### Calculated maximum zone-centre phonon frequency without LO shift, minimum optical phonon frequency and formation energy of crystals of space group P-6m2

Calculated maximum zone-centre phonon frequency without LO shift, minimum optical phonon frequency and formation energy are tabulated for 7 crystals of space group P-6m2. Calculations were done with PET-OMat-S+D3(BJ) in UPET 0.3.1.

| crystal | max. phonon at Γ, no LO shift (cm⁻¹) | min. optical phonon at Γ (cm⁻¹) | formation energy (eV/atom) |
|---|---|---|---|
| AlBPN | 1032.35 | 47.28 | −0.4706 |
| MoSnS4 | 413.02 | 29.25 | −0.5272 |
| Ga2TeSe | 286.82 | 18.75 | −0.4086 |
| B2PN | 1333.67 | −220.66 | 0.1489 |
| B4PN3 | 1632.92 | −476.04 | −0.2876 |
| AlB2PN2 | 1244.74 | −538.38 | −0.1788 |
| B6PN5 | 1763.79 | −580.48 | −0.5533 |

Knowing the minimum optical phonon frequency of a crystal here says little about its formation energy. Negative frequencies in the table denote imaginary modes. They indicate that the structure is not stable in this form.